The table below lists the shear modulus and Debye temperature of 16 crystals of space group I-4, calculated with PET-MAD-S 1.6 in UPET 0.3.1.

| crystal | shear modulus (GPa) | elastic Debye temperature (K) |
|---|---|---|
| Si4SnC5 | 158.91 | 891 |
| AlGa4N5 | 115.32 | 672 |
| YV2InO8 | 54.01 | 476 |
| HfTiV4H8 | 49.12 | 457 |
| TiCrBi2O8 | 42.05 | 351 |
| BeCdSn2P4 | 37.50 | 341 |
| ZnBeSn2As4 | 37.49 | 304 |
| YGaAg2H8 | 16.25 | 275 |
| BeAg2SnS4 | 19.68 | 250 |
| MgCd4S5 | 15.98 | 224 |
| AlGaHgSe4 | 21.16 | 217 |
| ZnCdPb2As4 | 23.34 | 206 |
| Al2HgTe4 | 17.68 | 185 |
| Li2AlInTe4 | 12.63 | 179 |
| CaMgInAgSe4 | 9.60 | 164 |
| MgHfCu2Te4 | 10.58 | 146 |

Among these crystals, Si4SnC5 has the highest Debye temperature, at 891 K, and MgHfCu2Te4 the lowest, at 146 K. As a rule, though with some exceptions, the crystals with the higher shear moduli also have the higher Debye temperatures. For ZnCdPb2As4 (shear modulus 23.34 GPa, Debye temperature 206 K) and YGaAg2H8 (shear modulus 16.25 GPa, Debye temperature 275 K), the tendency fails: the higher shear modulus belongs to ZnCdPb2As4, yet its Debye temperature is lower. The 3 crystals that contain tellurium have a mean Debye temperature of 170 K, and the others one of 371 K. The calculations say nothing about whether all of these crystals can be made. A number of them are known only in theory.